### Crystals of space group Pnma: effective electron mass and minimum direct gap

For 10 crystals of space group Pnma, we calculated effective electron mass and minimum direct gap with PBE in CP2K. The results are in the table. The mean atomic mass is not a calculated result. It follows from the formula.

```
crystal  mean atomic mass (u)  electron mass (mₑ)  minimum direct gap (eV)
TlAgTe                 146.62               0.181                     0.67
SrCaSn                  82.14               0.195                     0.32
PbAs2S4                 69.33               0.265                     0.93
SnAs2S4                 56.68               0.267                     0.75
GeAs2S4                 50.10               0.293                     0.95
Al2SnO5                 31.58               0.357                     2.46
Al2GeO5                 25.82               0.398                     3.59
Li2HClO                 13.27               0.572                     5.08
YF3                     36.48               1.275                     7.66
ScF3                    25.49               3.532                     5.68
```

- In most cases, the crystal with the larger effective electron mass also has the larger minimum direct gap.
- Compare SrCaSn and TlAgTe. SrCaSn has a larger effective electron mass (0.195 mₑ, against 0.181 mₑ for TlAgTe), but a smaller minimum direct gap (0.32 eV, against 0.67 eV).
- Going down the group, the minimum direct gap goes up and down: GeAs2S4 0.95 eV, SnAs2S4 0.75 eV, PbAs2S4 0.93 eV.
- Crystals that contain sulfur (3 of them) average 0.88 eV in minimum direct gap, the rest 3.64 eV.